We calculate the formation energy, effective electron mass and minimum direct gap of 10 crystals of space group P-3m1. We use PBE and run the calculations in Quantum ESPRESSO. The table below shows the results.

```
crystal     formation energy (eV/atom)  electron mass (mₑ)  minimum direct gap (eV)
Y2O3                           -3.5222               0.798                     4.44
Y2SO2                          -3.2150               0.675                     3.36
CsTlBr2                        -1.3914               0.417                     3.28
Mg2ZnO3                        -2.2087               0.304                     3.05
La2YScO6                       -3.1261               0.524                     2.24
YScIn2O6                       -2.4764               0.330                     2.22
K3Ta2NbO9                      -2.6159               0.413                     2.11
Cs3Ta2NbO9                     -2.3375               0.423                     1.70
Ca2NF                          -1.9466               0.367                     1.66
Na2ZrWCl6                      -1.1542               0.100                     0.50
```

Crystals with a larger effective electron mass mostly have a lower formation energy. An exception is CsTlBr2 against YScIn2O6. Its effective electron mass is larger (0.417 mₑ against 0.330 mₑ), yet its formation energy is higher (-1.3914 eV/atom against -2.4764 eV/atom). The effective electron mass of CsTlBr2 is 0.417 mₑ. The effective electron mass of K3Ta2NbO9 is 0.413 mₑ, nearly the same. Yet the formation energy is -1.3914 eV/atom for CsTlBr2 and -2.6159 eV/atom for K3Ta2NbO9.